**Crystals that contain silicon: calculated density and density of states near the Fermi level**

We calculated the density and density of states near the Fermi level of 8 crystals that contain silicon with r2SCAN, using VASP, and the results are collected in the following table. Some of the crystals considered here exist only on paper, and calculations of this type cannot show whether all of them can be made.

```json
[
  {"crystal": "TaW2Si4Ge2", "structure": "Cm", "density (g/cm³)": 10.403, "DOS within 0.2 eV of the Fermi level (states/eV per atom)": 0.27},
  {"crystal": "CoSi", "structure": "Pnma", "density (g/cm³)": 6.369, "DOS within 0.2 eV of the Fermi level (states/eV per atom)": 0.49},
  {"crystal": "PtIrSi2", "structure": "Pmn2_1", "density (g/cm³)": 12.585, "DOS within 0.2 eV of the Fermi level (states/eV per atom)": 0.12},
  {"crystal": "TiNbSi2", "structure": "Pmmm", "density (g/cm³)": 5.411, "DOS within 0.2 eV of the Fermi level (states/eV per atom)": 0.54},
  {"crystal": "HgSiSnO", "structure": "R3m", "density (g/cm³)": 6.522, "DOS within 0.2 eV of the Fermi level (states/eV per atom)": 0.12},
  {"crystal": "ZrZnSi", "structure": "P-62m", "density (g/cm³)": 6.194, "DOS within 0.2 eV of the Fermi level (states/eV per atom)": 0.27},
  {"crystal": "Ni3IrSi4", "structure": "Pm", "density (g/cm³)": 7.914, "DOS within 0.2 eV of the Fermi level (states/eV per atom)": 0.25},
  {"crystal": "CoNiIrSi6", "structure": "P3m1", "density (g/cm³)": 6.522, "DOS within 0.2 eV of the Fermi level (states/eV per atom)": 0.22}
]
```

Crystals with a higher density tend to have a lower density of states near the Fermi level. One departure from the trend involves TaW2Si4Ge2 and HgSiSnO: TaW2Si4Ge2 has the higher density of the two (10.403 g/cm³ versus 6.522 g/cm³) but the higher density of states near the Fermi level (0.27 states/eV per atom versus 0.12 states/eV per atom). For the 3 crystals that contain iridium, the mean density of states near the Fermi level amounts to 0.20 states/eV per atom. The remaining crystals average 0.34 states/eV per atom.